Here are 10 scandium vacancies. We calculated their maximum shift of a host atom and outward shift of the neighbours with r2SCAN, using the unnamed plane-wave code.

\begin{tabular}{lrrrr}
\hline
crystal & crystal structure & defect & max. shift of a host atom (Å) & mean outward shift of neighbours (Å) \\
\hline
Sc5GaN6 & P-3m1 & Sc vacancy (site 3 of 3), cell of 47 atoms & 0.120 & 0.12 \\
Sc3InN4 & R-3m & Sc vacancy (site 1 of 2), cell of 31 atoms & 0.138 & 0.14 \\
ScAl3C3 & P6\_3/mmc & Sc vacancy, cell of 55 atoms & 0.305 & 0.10 \\
Y3ScCu4 & Im-3m & Sc vacancy, cell of 31 atoms & 0.280 & 0.28 \\
Sc5N4 & R-3m & Sc vacancy (site 3 of 3), cell of 35 atoms & 0.149 & 0.14 \\
Sc3AlGaN5 & Cm & Sc vacancy (site 3 of 3), cell of 29 atoms & 0.199 & 0.10 \\
ScInN2 & R-3m & Sc vacancy, cell of 27 atoms & 0.168 & 0.17 \\
Sc3GeN2 & P6\_3/mmc & Sc vacancy (6-fold site), cell of 35 atoms & 0.167 & 0.16 \\
Sc7P3 & P6\_3mc & Sc vacancy (site 1 of 3), cell of 39 atoms & 0.374 & 0.03 \\
YScInN3 & I4mm & Sc vacancy, cell of 29 atoms & 0.374 & 0.24 \\
\hline
\end{tabular}

Which crystal has the largest outward shift of the neighbours? That's the Sc vacancy in Y3ScCu4, at 0.28 Å. The smallest belongs to the Sc vacancy in Sc7P3, at 0.03 Å. Sort by the outward shift of the neighbours and look at the maximum shift of a host atom. It jumps around. No clear relation.